Calculations with PET-MAD-S 1.6 in UPET supplied the mean nearest-neighbour distance, transverse speed of sound and Young's modulus shown for the 11 crystals of space group P2_1/m in this table.

```
crystal   mean nearest-neighbour distance (Å)  transverse speed of sound (km/s)  Young's modulus (GPa)
Al2CuAu                                  2.50                               2.2                  107.5
GeSn2N4                                  1.92                               2.7                  115.6
PdPtSi2                                  2.43                               2.6                  181.0
Sb2Te2Se                                 2.89                               1.5                   32.1
TiIrSi2                                  2.43                               2.8                  186.3
Si5Sn                                    2.39                               3.8                  115.5
In6Se7                                   2.72                               1.8                   49.3
TiNbSi4                                  2.49                               4.4                  229.7
Hf2SiSn                                  2.68                               2.4                  155.0
Sb2Te2S                                  2.77                               1.5                   30.5
PtIrSi2                                  2.41                               2.8                  243.8
```

On the whole, the mean nearest-neighbour distance runs against the transverse speed of sound. Where the transverse speed of sound is higher, the mean nearest-neighbour distance is usually smaller. Compare TiNbSi4 with GeSn2N4. The former has the higher transverse speed of sound, 4.4 km/s against 2.7 km/s, but its mean nearest-neighbour distance is larger, 2.49 Å against 1.92 Å. No crystal here exceeds Sb2Te2Se in mean nearest-neighbour distance, and none falls below GeSn2N4, whose value of 1.92 Å compares with 2.89 Å for Sb2Te2Se.